Change in volume per atom and distance to the site's neighbours of selected point defects in crystals that contain manganese

The following table summarizes calculated change in volume per atom and distance to the site's neighbours for 20 point defects in crystals that contain manganese. The calculations employed MACE-MPA-0 as implemented in MACE.

\begin{tabular}{lrrrr}
\hline
crystal & crystal structure & defect & change in volume (\%) & mean distance to neighbours (Å) \\
\hline
MnSiN2 & Pna2\_1 & Bi-doped, cell of 32 atoms & 3.83 & 2.269 \\
Mn2As & P4/nmm & Bi-doped, cell of 24 atoms & 3.79 & 2.764 \\
MnAl2O4 & spinel & Au-doped, cell of 28 atoms & 2.30 & 2.179 \\
MnGa4 & Im-3m & Mo-doped, cell of 30 atoms & 2.18 & 2.521 \\
MnNiCu2As2 & P2\_1/m & 12.5\% Sb & 1.76 & 2.663 \\
MnFe2Si & Heusler & Ru-doped, cell of 32 atoms & 1.63 & 2.474 \\
MnCd2S3 & P3m1 & Se-doped, cell of 24 atoms & 1.22 & 2.620 \\
MnAlCoSi & F-43m & Ge-doped, cell of 32 atoms & 1.20 & 2.480 \\
MnSe & NiAs type & Ag-doped, cell of 36 atoms & 0.84 & 2.820 \\
Mn3Fe3Co2 & P-4m2 & 16.7\% Ni & 0.79 & 2.472 \\
MnCo2Ge & Heusler & Re-doped, cell of 32 atoms & 0.77 & 2.465 \\
MnCu2SnS4 & I-42m & 12.5\% Pd & 0.71 & 2.415 \\
Na6MnTe4 & P6\_3mc & 6.25\% Sb & 0.06 & 2.613 \\
MnNi2Sn & Heusler & 12.5\% In & 0.02 & 2.651 \\
SrMn2O4 & I4\_1/a & Fe-doped, cell of 28 atoms & -0.03 & 1.949 \\
MnS & R-3m & As-doped, cell of 28 atoms & -0.08 & 2.578 \\
MnPt3 & Cu3Au type & Co-doped, cell of 32 atoms & -0.22 & 2.761 \\
MnIr & P4/mmm & Co-doped, cell of 32 atoms & -0.55 & 2.667 \\
MnGaCo2 & Heusler & Si-doped, cell of 32 atoms & -0.90 & 2.414 \\
MnNiSb & half-Heusler & Ge-doped, cell of 24 atoms & -1.87 & 2.493 \\
\hline
\end{tabular}

Of all entries, Ag-doped MnSe shows the largest distance to the site's neighbours, 2.820 Å, whereas the distance to the site's neighbours of Fe-doped SrMn2O4, 1.949 Å, is the smallest. The distance to the site's neighbours and the change in volume per atom do not appear to be correlated in any systematic way for these crystals. Bi-doped Mn2As and Co-doped MnPt3 are almost identical in distance to the site's neighbours, with 2.764 Å and 2.761 Å, but differ markedly in change in volume per atom: 3.79 % against -0.22 %.